Listed here are 7 point defects in crystals that contain hafnium with their change in volume per atom, density of states near the Fermi level and distance to the site's neighbours. The values come from calculations with PBEsol, run in CP2K.

| crystal | crystal structure | defect | change in volume (%) | DOS within 0.4 eV of the Fermi level (states/eV per atom) | mean distance to neighbours (Å) |
|---|---|---|---|---|---|
| HfB2 | P6/mmm | Ga-doped, cell of 24 atoms | 4.52 | 0.10 | 1.987 |
| HfTi3N2 | Pmn2_1 | 25% C | 1.49 | 0.53 | 2.137 |
| Hf2SiAs3 | P-4m2 | 25% Zr | 0.66 | 0.30 | 2.806 |
| HfFe2 | cubic Laves | 25% Ta | -1.65 | 0.84 | 2.864 |
| SrHfNi2Bi2 | R3m | 25% Al | 7.97 | 0.38 | 2.928 |
| Hf2Pd | I4/mmm | 25% Zr | 0.41 | 0.65 | 3.122 |
| HfMo2 | cubic Laves | 12.5% Sc | -0.05 | 0.61 | 3.154 |

In this set the density of states near the Fermi level is highest for HfFe2 with 25% Ta (0.84 states/eV per atom) and lowest for Ga-doped HfB2 (0.10 states/eV per atom). A larger change in volume per atom goes, on the whole, with a lower density of states near the Fermi level. Compared with Hf2SiAs3 with 25% Zr, HfTi3N2 with 25% C has a larger change in volume per atom, 1.49 % against 0.66 %. Even so, its density of states near the Fermi level of 0.53 states/eV per atom is higher than that of Hf2SiAs3 with 25% Zr, 0.30 states/eV per atom.